Calculated values: net spin moment per atom and band gap of crystals that contain sodium

Here are net spin moment per atom and band gap of 6 crystals that contain sodium. Every number comes from an r2SCAN+rVV10 calculation in the unnamed code. The input structures are PBEsol-relaxed.

| crystal | structure | net moment per atom (μB) | band gap (eV) |
|---|---|---|---|
| Na6MnCl8 | Fm-3m | 0.3 | 3.70 |
| NaLiCr2F8 | Immm | 0.5 | 2.71 |
| Na2Cu2TeO6 | C2/m | 0.0 | 1.62 |
| Na2Cu2WO6 | C2/m | 0.0 | 1.50 |
| Na2Cu2MoO6 | C2/m | 0.0 | 1.36 |
| Na4Mn4As3P | Pmm2 | 0.8 | 0.00 |

The largest band gap in the table belongs to Na6MnCl8 (3.70 eV), the smallest to Na4Mn4As3P (0.00 eV). Sorted by band gap, the net spin moment per atom values are scattered without a clear pattern.